### Minimum optical phonon frequency and effective electron mass across a set of crystals that contain mercury

The entries of the following table give the minimum optical phonon frequency and effective electron mass of 12 crystals that contain mercury, as computed with LDA in SIESTA 5.4.2.

```
crystal    structure  min. optical phonon at Γ (cm⁻¹)  electron mass (mₑ)
HgPbTeSe         R3m                               66               0.090
MgHgS2           R3m                               44               0.100
MgCdHgS3        P3m1                               28               0.105
MgHgTeSe         R3m                               25               0.045
ZnHgS2        P6_3mc                               24               0.073
MgCdHgSe3       P3m1                               23               0.038
MgHgS2        P6_3mc                               23               0.112
MgHg2S3         P3m1                               23               0.055
Cd4HgTe5        Imm2                               21               0.036
ZnCdHgS3        P3m1                               20               0.082
MgCdHgTe3       P3m1                               19               0.045
HgSO4          F-43m                             -159               0.469
```

The two ends of the range in effective electron mass are marked by HgSO4, with 0.469 mₑ, and by Cd4HgTe5, with 0.036 mₑ. No clear relation between the effective electron mass and the minimum optical phonon frequency is apparent in this table. No steady rise or fall of the effective electron mass is seen in MgCdHgS3 0.105 mₑ, MgCdHgSe3 0.038 mₑ, MgCdHgTe3 0.045 mₑ, a series whose members differ only in one element taken from successive rows of the same group.

In the table of phonon frequencies, a negative value stands for an imaginary frequency. Such a mode indicates that the structure is not stable in this form.